This entry collects the change in volume per atom and substitution energy of 20 point defects in crystals that contain germanium. All values come from SevenNet-l3i5 calculations run in SevenNet.

```
crystal     crystal structure                                                             defect  change in volume (%)  substitution energy (eV)
GeO2                     Pnnm   N-doped, −1% biaxial strain in the (100) plane, cell of 24 atoms                 0.587                      4.67
Zr3SiGe2N8               Imm2                                         In-doped, cell of 28 atoms                 0.756                      4.63
MoGe2                  I4/mmm  Pb-doped, +1% biaxial strain in the (001) plane, cell of 27 atoms                 3.592                      4.14
Si3Ge3N8                   Pm                                         Sn-doped, cell of 28 atoms                 4.566                      3.91
Ge3N4                   I-43d                                          C-doped, cell of 28 atoms                 0.475                      2.03
Ge2SnN4                  Imma                                         Si-doped, cell of 28 atoms                 8.171                      1.68
SiGeO4                     C2                                          F-doped, cell of 36 atoms                 1.591                      1.32
SiGeSn2O8                Cmmm                                         Sb-doped, cell of 48 atoms                 2.258                      1.01
SiGe3O8                   R-3                                         Sb-doped, cell of 24 atoms                 3.334                      0.78
SiGeN2O                    Cm                                          F-doped, cell of 30 atoms                 1.237                      0.61
Si2GeSnC2                P3m1                                          B-doped, cell of 36 atoms                 0.581                      0.32
Si3Ge7                    R3m                                          P-doped, cell of 30 atoms                -0.360                      0.22
Ge2Sn                    P3m1                                         In-doped, cell of 24 atoms                 0.039                      0.17
Si7Ge                      R3                                         As-doped, cell of 32 atoms                -0.019                     -0.07
Si3GePb3C5               P3m1                                         Bi-doped, cell of 36 atoms                 0.185                     -0.25
GeSn              zinc blende                                         Al-doped, cell of 32 atoms                -1.243                     -0.27
ZnGeAs2                 I-42d                                         Al-doped, cell of 32 atoms                 0.327                     -0.36
GeC                      P3m1                                          N-doped, cell of 40 atoms                 0.176                     -0.94
HfGeO4                 I4_1/a                                         Al-doped, cell of 24 atoms                -0.112                     -1.66
Mg2GeSnO6                  R3                                         Si-doped, cell of 40 atoms                -1.208                     -2.52
```

Of the crystals in the table, Si-doped Ge2SnN4 has the largest change in volume per atom, at 8.171 %, and Al-doped GeSn has the smallest, at -1.243 %. On the whole, the substitution energy follows the change in volume per atom. Where the change in volume per atom is larger, the substitution energy is usually higher too. Among the crystals that break the pattern are Si-doped Ge2SnN4 and N-doped GeO2, where a larger change in volume per atom for Si-doped Ge2SnN4 (8.171 % against 0.587 %) goes with a lower substitution energy (1.68 eV against 4.67 eV). The 5 crystals that contain nitrogen have a mean change in volume per atom of 3.041 %, while the remaining ones average 0.649 %. With a change in volume per atom of 0.587 % for N-doped GeO2 and 0.581 % for B-doped Si2GeSnC2, the two are close in this respect, whereas the substitution energy is 4.67 eV for N-doped GeO2 and 0.32 eV for B-doped Si2GeSnC2.

All defects are treated as neutral, with energies given for atoms exchanged with the pure elements.